## Lattice parameter a, density and band gap in a set of crystals of space group P-31m that contain oxygen

The table below lists the lattice parameter a, density and band gap of 9 crystals of space group P-31m that contain oxygen, all of which were calculated with PBEsol in VASP 6.6.1.

| crystal | a (Å) | density (g/cm³) | band gap (eV) |
|---|---|---|---|
| Li6TaNb2O6 | 5.09 | 6.3 | 0.00 |
| MgW2O6 | 4.96 | 8.1 | 0.00 |
| Zr4Al2CO | 5.61 | 5.7 | 0.00 |
| LiGaPb2O6 | 5.39 | 8.2 | 0.00 |
| CaW2O6 | 5.05 | 7.2 | 0.00 |
| CrP2O6 | 4.50 | 4.3 | 0.00 |
| LiAlPb2O6 | 5.33 | 7.9 | 0.00 |
| LiInPb2O6 | 5.46 | 8.0 | 0.00 |
| Al5GaAg6O12 | 5.02 | 6.5 | 1.45 |

In this table, the density and the lattice parameter a do not seem to be related in any clear way. If the table is split into the 3 crystals that contain lead and the others, the mean density is 8.0 g/cm³ for the first group and 6.3 g/cm³ for the second. When only one element is changed down a group, as in LiAlPb2O6 7.9 g/cm³, LiGaPb2O6 8.2 g/cm³, LiInPb2O6 8.0 g/cm³, the density goes up at some steps and down at others. Of all the crystals in the table, LiGaPb2O6 has the highest density at 8.2 g/cm³, while CrP2O6 has the lowest density at 4.3 g/cm³. Compared with measurements, band gaps obtained with PBEsol are generally too small. This type of calculation does not reveal whether each of these crystals can be made, and some of them have only been proposed on paper.